**Young's modulus, elastic constant C44 and elastic constant C12 of crystals that contain titanium**

The table below lists 10 crystals that contain titanium with their Young's modulus, elastic constant C44 and elastic constant C12, all of them calculated with SevenNet-l3i5 in SevenNet.

| crystal | Young's modulus (GPa) | C44 (GPa) | C12 (GPa) |
|---|---|---|---|
| HfTiCN (P4/mmm) | 409.84 | 148.55 | 170 |
| Ti3AlN4 (Pm-3m) | 370.17 | 137.04 | 181 |
| HfTi4N5 (R-3m) | 348.40 | 153.02 | 183 |
| TiNb2CN2 (P3m1) | 310.05 | 143.84 | 169 |
| Mg2HfTiO6 (P4/mmm) | 196.03 | 51.59 | 165 |
| TiTa3Al2C2 (P3m1) | 189.40 | 78.36 | 121 |
| Sr2Ti2O5 (P4/mmm) | 163.11 | 52.18 | 126 |
| TiAlCo8W2 (P3m1) | 162.94 | 39.67 | 169 |
| TiAlPtRu (P4mm) | 145.20 | 74.50 | 229 |
| TiMn2SnO6 (R3) | 131.04 | 38.08 | 142 |

There is a tendency here: where the Young's modulus is higher, the elastic constant C44 is usually higher too. An exception is Mg2HfTiO6: its Young's modulus is higher than that of TiAlPtRu (196.03 GPa against 145.20 GPa), yet its elastic constant C44 is lower (51.59 GPa against 74.50 GPa).